Values of shear modulus and mean nearest-neighbour distance for a set of crystals that contain vanadium

For 11 crystals that contain vanadium, I calculated the shear modulus and mean nearest-neighbour distance with PET-OMat-S in UPET, and the results are in the table below. Keep in mind that the mean atomic mass comes from the formula, not from the calculations.

\begin{tabular}{lrrrr}
\hline
crystal & structure & mean atomic mass (u) & shear modulus (GPa) & mean nearest-neighbour distance (Å) \\
\hline
TaV3O8 & Cmmm & 38.5 & 103.16 & 1.960 \\
VBrN & Cmmm & 48.3 & 57.25 & 2.123 \\
TiVSi3Ge & C222 & 42.6 & 111.90 & 2.530 \\
V3CrO6 & R3 & 30.1 & 80.48 & 2.019 \\
V3Cr3Ga2 & Pmm2 & 56.0 & 69.75 & 2.404 \\
SrVP2 & I4/mmm & 50.1 & 43.94 & 2.646 \\
TaV2W3 & Cmmm & 139.1 & 74.55 & 2.655 \\
VTlO3 & R-3 & 60.7 & 4.97 & 1.817 \\
Ti2VCN2 & P-3m1 & 31.1 & 178.87 & 2.111 \\
V6PN2 & P-31c & 40.5 & 99.80 & 2.044 \\
HfVF6 & Fm-3m & 42.9 & 33.11 & 2.019 \\
\hline
\end{tabular}

The highest shear modulus belongs to Ti2VCN2 (178.87 GPa), while VTlO3 has the lowest (4.97 GPa). Crystals with a higher mean atomic mass mostly have a lower shear modulus, though not in every case. TaV2W3 doesn't follow this. Its mean atomic mass is higher than that of HfVF6 (139.1 u against 42.9 u), yet its shear modulus, 74.55 GPa, is higher than the 33.11 GPa of HfVF6. Although TiVSi3Ge and HfVF6 are nearly matched in mean atomic mass (42.6 u and 42.9 u), their shear modulus is quite different, 111.90 GPa for TiVSi3Ge and 33.11 GPa for HfVF6. Averaged over the 3 crystals that contain nitrogen, the shear modulus comes to 111.97 GPa. For the rest it is 65.23 GPa.